Calculated effective electron mass and band gap for crystals of space group Pm

The following 6 crystals of space group Pm were calculated with MS2 in GPAW, and the table reports their effective electron mass and band gap. The geometries were taken from an earlier relaxation performed with PBEsol.

| crystal | electron mass (mₑ) | band gap (eV) |
|---|---|---|
| Ga5InSb3P3 | 0.081 | 0.495 |
| Ga5InSb2AsP3 | 0.085 | 0.617 |
| Ga5InSbAs2P3 | 0.086 | 0.656 |
| Al2GaInSbAsP2 | 0.180 | 0.693 |
| Al8As5P3 | 0.322 | 1.655 |
| MgZnGe2O4 | 0.392 | 1.953 |

Ordering the table by effective electron mass yields precisely the order obtained by band gap. Among the crystals listed, MgZnGe2O4 has the largest effective electron mass, at 0.392 mₑ, while Ga5InSb3P3 has the smallest, at 0.081 mₑ.